# Table of mean nearest-neighbour distance, minimum direct gap and density for crystals that contain oxygen

In this exercise we look at 15 crystals that contain oxygen. Their mean nearest-neighbour distance, minimum direct gap and density were calculated with PBEsol, using VASP, and are listed in the table. One column is not a calculated result: the mean atomic mass, which is fixed by the formula.

| crystal | structure | mean nearest-neighbour distance (Å) | minimum direct gap (eV) | mean atomic mass (u) | density (g/cm³) |
|---|---|---|---|---|---|
| La2MgGeO6 | R-3 | 2.01 | 4.556 | 47 | 6.73 |
| ZrHf3O8 | P4/mmm | 2.18 | 3.498 | 63 | 9.84 |
| KO | P4_2/mnm | 2.04 | 1.807 | 28 | 2.18 |
| GaCuSiO4 | C2/m | 1.77 | 0.212 | 32 | 5.25 |
| NbPb2BiO6 | Pmm2 | 2.08 | 1.616 | 81 | 8.07 |
| Sc3In3WO12 | R3 | 2.01 | 3.042 | 45 | 6.33 |
| Ca2TiPtO6 | C2/m | 2.05 | 1.148 | 42 | 6.27 |
| BaSrZrTiO6 | Pmmm | 2.16 | 2.392 | 46 | 5.74 |
| Ba2CuIO2 | R-3m | 2.35 | 2.151 | 83 | 5.13 |
| HfSnO4 | P4/nbm | 2.03 | 2.951 | 60 | 9.07 |
| CaCO3 | P321 | 1.51 | 5.195 | 20 | 2.71 |
| InAu2BiO4 | P-3m1 | 2.08 | 1.206 | 98 | 9.95 |
| MgZn4O5 | R3m | 1.97 | 0.896 | 37 | 5.13 |
| HfPbSO2 | P4/mmm | 2.31 | 1.375 | 90 | 8.76 |
| TaAlPb2O6 | P4/mmm | 2.08 | 1.414 | 72 | 9.80 |

On the whole, the mean atomic mass is higher where the density is higher. Compare La2MgGeO6 with Ba2CuIO2. The density of La2MgGeO6 is higher (6.73 g/cm³ against 5.13 g/cm³), while its mean atomic mass is lower (47 u against 83 u). In this pair the less dense crystal is Ba2CuIO2, despite its heavier atoms. Each atom takes up more room (26.8 Å³ against 11.6 Å³ for La2MgGeO6), and because density is mean atomic mass divided by volume per atom, that explains the result. For the 3 crystals that contain hafnium, the density averages 9.22 g/cm³. The other crystals average 6.11 g/cm³. For the density, the extremes are InAu2BiO4 at 9.95 g/cm³ and KO at 2.18 g/cm³. ZrHf3O8 and InAu2BiO4 have nearly the same density (9.84 g/cm³ and 9.95 g/cm³), but clearly different values of mean atomic mass: 63 u and 98 u.